11 crystals that contain oxygen listed. Their volume per atom and density were calculated with PBEsol, run in VASP 6.6.1. Mean atomic mass is not a calculated result. It follows from the formula.

```
crystal	volume per atom (Å³)	density (g/cm³)	mean atomic mass (u)
PtO (P4_2/mmc)	12.712	13.79	105.54
TaBiO4 (Cmmm)	14.101	8.91	75.65
NiPtO2 (R-3m)	10.455	11.35	71.44
NaTa2AgO6 (R3)	11.934	8.19	58.88
RbLaCuO3 (Imm2)	15.216	6.11	55.99
Hf2TiMoO8 (Cm)	13.357	6.51	52.40
SrNbO3 (Pnma)	12.897	5.88	45.70
Pr2V2O7 (Fd-3m)	11.746	6.37	45.06
Cu4SiSnO8 (I-4)	12.091	5.19	37.78
V2InCuO6 (P4/mmm)	10.492	5.96	37.62
CuSbS2O8 (Pm)	12.876	4.06	31.45
```

PtO has the highest density in the table, 13.79 g/cm³. CuSbS2O8 has the lowest, 4.06 g/cm³. Trend: higher density, higher mean atomic mass. It holds for most rows, not all. NiPtO2 and TaBiO4 go against this. Density: 11.35 g/cm³ for NiPtO2, 8.91 g/cm³ for TaBiO4. Mean atomic mass: 71.44 u for NiPtO2, 75.65 u for TaBiO4. So NiPtO2 has the higher density but the lower mean atomic mass. Why is TaBiO4 less dense than NiPtO2, with heavier atoms? The volume per atom is 14.101 Å³ for TaBiO4 and 10.455 Å³ for NiPtO2. Density is mean atomic mass divided by volume per atom. The extra volume outweighs the extra mass. Mean density for the 4 crystals that contain copper: 5.33 g/cm³. For the rest: 8.71 g/cm³.